### Crystals of two elements: Debye temperature and longitudinal speed of sound

Here are 14 crystals of two elements. Their Debye temperature and longitudinal speed of sound were calculated with PET-OMat-S in UPET 0.3.1.

| crystal | elastic Debye temperature (K) | longitudinal speed of sound (km/s) |
|---|---|---|
| HgS (rock salt) | 186.97 | 3.17 |
| PbO2 (Pbcn) | 283.07 | 4.10 |
| W6Mo (C2/m) | 369.34 | 5.17 |
| TiZn2 (cubic Laves) | 418.29 | 5.35 |
| Co2Mo (P6_3/mmc) | 480.01 | 5.90 |
| Cu4Ru (R-3m) | 374.85 | 5.12 |
| CuIr3 (Cu3Au type) | 283.57 | 4.38 |
| NiS (rock salt) | 381.21 | 5.53 |
| GaFe (CsCl type) | 372.69 | 5.29 |
| Al5Ni (P2/m) | 421.29 | 6.34 |
| FeCo4 (C2/m) | 446.70 | 5.63 |
| VPt4 (I4/m) | 287.37 | 4.34 |
| Ge7C (P3m1) | 347.70 | 4.90 |
| RuP2 (Pnnm) | 630.19 | 7.76 |

RuP2 tops the table in longitudinal speed of sound with 7.76 km/s, while HgS sits at the bottom with 3.17 km/s. The Debye temperature and the longitudinal speed of sound tend to move together: higher Debye temperature, higher longitudinal speed of sound. An exception: TiZn2 has a higher Debye temperature than NiS (418.29 K, 381.21 K), and still its longitudinal speed of sound is lower (5.35 km/s, 5.53 km/s).